# Crystals of space group P3m1 that contain selenium and their calculated density of states near the Fermi level, volume per atom and density

The density of states near the Fermi level, volume per atom and density of 11 crystals of space group P3m1 that contain selenium, calculated at the optB88-vdW level with CP2K, are listed in the table.

| crystal | DOS within 0.2 eV of the Fermi level (states/eV per atom) | volume per atom (Å³) | density (g/cm³) |
|---|---|---|---|
| PtTeSe | 0.3 | 23.86 | 9.3 |
| TaWTe2Se2 | 0.5 | 24.96 | 8.6 |
| TaWSeS3 | 0.4 | 19.74 | 7.6 |
| PdTeSe | 0.5 | 23.53 | 7.4 |
| HfMoTeSe3 | 0.3 | 24.65 | 7.2 |
| TiWTe2Se2 | 0.3 | 25.04 | 7.1 |
| NbMoTeSe3 | 0.6 | 23.57 | 6.5 |
| WSnSe2S2 | 0.3 | 22.71 | 6.4 |
| MoSnTeSe3 | 0.3 | 26.17 | 6.1 |
| ZrTeSe | 0.2 | 28.94 | 5.7 |
| TiSeS | 0.2 | 20.98 | 4.2 |

Among the crystals listed, ZrTeSe exhibits the largest volume per atom, at 28.94 Å³, while TaWSeS3 exhibits the smallest, at 19.74 Å³. No clear relation between density of states near the Fermi level and volume per atom is apparent in this set. A mean volume per atom of 21.14 Å³ is found for the 3 crystals that contain sulfur, and of 25.09 Å³ for the others.